Calculated volume per atom and formation energy of crystals of space group P-3m1 that contain platinum

The table below lists the volume per atom and formation energy of 7 crystals of space group P-3m1 that contain platinum. All values were calculated with SevenNet-l3i5 in SevenNet.

```json
[
  {"crystal": "Fe2Pt", "volume per atom (Å³)": 12.448, "formation energy (eV/atom)": 0.13},
  {"crystal": "PdPt2", "volume per atom (Å³)": 15.615, "formation energy (eV/atom)": -0.02},
  {"crystal": "MnPtSe2", "volume per atom (Å³)": 19.773, "formation energy (eV/atom)": -0.19},
  {"crystal": "Ni2PtSi6", "volume per atom (Å³)": 14.193, "formation energy (eV/atom)": -0.39},
  {"crystal": "CoPt2Si6", "volume per atom (Å³)": 14.829, "formation energy (eV/atom)": -0.47},
  {"crystal": "Cs4PtRuF12", "volume per atom (Å³)": 20.056, "formation energy (eV/atom)": -2.31},
  {"crystal": "Cs4NbPtF12", "volume per atom (Å³)": 21.864, "formation energy (eV/atom)": -2.67}
]
```

Looking down the table, one sees that the formation energy mostly runs opposite to the volume per atom: crystals with a larger volume per atom usually have a lower formation energy. The trend does not hold for PdPt2 and Ni2PtSi6. Although PdPt2 has the larger volume per atom of the two (15.615 Å³ against 14.193 Å³), its formation energy is higher than that of Ni2PtSi6 (−0.02 eV/atom against −0.39 eV/atom). The volume per atom ranges from 12.448 Å³ for Fe2Pt to 21.864 Å³ for Cs4NbPtF12.